### Table of surface energy, band gap, electron affinity and mean nearest-neighbour distance: films with (010) faces that contain arsenic

For 19 films with (010) faces that contain arsenic we calculated the surface energy, band gap, electron affinity and mean nearest-neighbour distance with PBE in GPAW. The values are set out in the following table.

| crystal | crystal structure | film | surface energy (J/m²) | band gap (eV) | electron affinity (eV) | mean nearest-neighbour distance (Å) |
|---|---|---|---|---|---|---|
| CuAsS(010) | Pnma | 3.8 Å | 0.31 | 0.000 | 4.93 | 2.24 |
| Ga5Sb2As3(010) | Cm | 8.4 Å | 0.48 | 0.881 | 3.91 | 2.52 |
| AlGa3Bi2As2(010) | Cm | 4.3 Å | 0.32 | 1.145 | 3.69 | 2.53 |
| AlGa2SbAs2(010) | Cm | 4.2 Å | 0.44 | 1.477 | 3.73 | 2.47 |
| Ga2InAs3(010) | Imm2 | 12.5 Å | 0.54 | 0.692 | 4.21 | 2.51 |
| In3AsP2(010) | Imm2 | 19.2 Å | 0.59 | 0.573 | 4.44 | 2.58 |
| AlGa2As3(010) | Imm2 | 18.3 Å | 0.55 | 0.966 | 4.11 | 2.48 |
| In3SbAsP(010) | Cm | 4.4 Å | 0.35 | 1.445 | 3.63 | 2.59 |
| Al4InAs2P3(010) | Cm | 8.0 Å | 0.71 | 1.334 | 4.15 | 2.40 |
| ZnAs(010) | Pbca | 7.3 Å | 0.47 | 1.064 | 3.82 | 2.46 |
| Ga2In3As5(010) | Cm | 8.5 Å | 0.46 | 0.903 | 4.03 | 2.55 |
| Ga3Sb2As(010) | Imm2 | 6.4 Å | 0.50 | 0.179 | 4.64 | 2.58 |
| Al2Ga2InAs5(010) | Cm | 4.1 Å | 0.47 | 1.750 | 3.62 | 2.45 |
| Al2AsP(010) | Cm | 6.0 Å | 0.85 | 0.359 | 5.08 | 2.38 |
| Al3AsP2(010) | Imm2 | 5.9 Å | 0.93 | 0.230 | 5.12 | 2.38 |
| GaInAs2(010) | Cm | 8.4 Å | 0.47 | 0.938 | 4.00 | 2.53 |
| AlGa4As5(010) | Cm | 4.1 Å | 0.47 | 1.645 | 3.68 | 2.43 |
| Al2GaAs3(010) | Imm2 | 18.3 Å | 0.74 | 0.992 | 4.16 | 2.48 |
| AlGa5As6(010) | Cm | 18.3 Å | 0.57 | 0.833 | 4.15 | 2.48 |

The data suggest that the band gap is generally smaller for crystals with a larger electron affinity. Compare Al4InAs2P3(010) with Ga5Sb2As3(010): electron affinity 4.15 eV against 3.91 eV, band gap 1.334 eV against 0.881 eV. Here the larger electron affinity comes with a larger band gap, contrary to the tendency. Another departure from the trend is seen with Al2GaAs3(010) and Ga2In3As5(010). The electron affinity of Al2GaAs3(010) is larger than that of Ga2In3As5(010) (4.16 eV against 4.03 eV), but the band gap of Al2GaAs3(010) is larger, at 0.992 eV compared with 0.903 eV. Of the crystals listed, Al2Ga2InAs5(010) has the largest band gap (1.750 eV) and CuAsS(010) the smallest (0.000 eV).